Entries: 11 films with (010) faces. Columns: electron affinity and mean nearest-neighbour distance, as calculated with r2SCAN in VASP 6.6.1.

| crystal | crystal structure | film | electron affinity (eV) | mean nearest-neighbour distance (Å) |
|---|---|---|---|---|
| Li5AlO4(010) | Pmmn | 6.4 Å | 1.399 | 1.8087 |
| CaCd2C3N6(010) | C2/m | 16.0 Å | 2.526 | 1.5085 |
| ZrTiO4(010) | P2_1/m | 7.7 Å | 3.469 | 1.8625 |
| MgZn2O3(010) | Imm2 | 4.8 Å | 3.709 | 1.8828 |
| Zr2HfTiO8(010) | Cmmm | 6.8 Å | 3.776 | 1.9514 |
| TaNbO5(010) | P2_1/m | 3.8 Å | 3.875 | 1.8504 |
| Al2GaInSb4(010) | Cm | 11.0 Å | 4.082 | 2.6753 |
| Pb4Te2SeS(010) | C2/m | 11.0 Å | 4.140 | 2.9462 |
| AlInBSb3(010) | Cm | 8.3 Å | 4.334 | 2.4343 |
| ZnHg2Te3(010) | Imm2 | 20.6 Å | 4.493 | 2.7067 |
| HfTiS4(010) | Cmmm | 8.4 Å | 5.886 | 2.3594 |

HfTiS4(010) has the largest electron affinity (5.886 eV), Li5AlO4(010) the smallest (1.399 eV). The electron affinity and the mean nearest-neighbour distance tend to rise together, with some exceptions. HfTiS4(010) and Pb4Te2SeS(010) run against this: HfTiS4(010) has the larger electron affinity (5.886 eV against 4.140 eV), yet its mean nearest-neighbour distance is smaller, 2.3594 Å against 2.9462 Å.